### Defect formation energy and density of states near the Fermi level across a set of point defects in crystals that contain magnesium

Each row of the table is one of 8 point defects in crystals that contain magnesium, and the columns give the defect formation energy and density of states near the Fermi level. These values were obtained by calculation with r2SCAN in VASP.

| crystal | crystal structure | defect | defect formation energy (eV) | DOS within 0.4 eV of the Fermi level (states/eV per atom) |
|---|---|---|---|---|
| MgSc7 | P-6m2 | Sc vacancy (site 2 of 3), cell of 23 atoms | 1.769 | 1.632 |
| YMg | P-6m2 | Mg-on-Y antisite (next to 12 Y), cell of 24 atoms | -0.067 | 1.050 |
| La4Mg3Zn | Im-3m | La vacancy, cell of 31 atoms | 2.052 | 0.989 |
| Mg4Pd3 | R-3 | Pd-on-Mg antisite (next to 7 Mg and 7 Pd), cell of 28 atoms | 1.905 | 0.379 |
| Mg6CuSb | Amm2 | Cu vacancy, cell of 31 atoms | 0.304 | 0.334 |
| Mg4Ag3Au | Im-3m | Mg-on-Ag antisite, cell of 64 atoms | 0.417 | 0.275 |
| MgAl2Cu | Cmcm | Al interstitial, cell of 33 atoms | 1.991 | 0.240 |
| MgPd5P | P4/mmm | Mg-on-Pd antisite (12-fold site), cell of 28 atoms | -0.240 | 0.233 |

Scanning the defect formation energy column, you will find the largest value for the La vacancy in La4Mg3Zn, at 2.052 eV, and the smallest for the Mg-on-Pd antisite in MgPd5P, at -0.240 eV. Plotting defect formation energy against density of states near the Fermi level for these crystals would give no clear trend.

The defects here are neutral, and their energies are for atoms exchanged with the pure elements.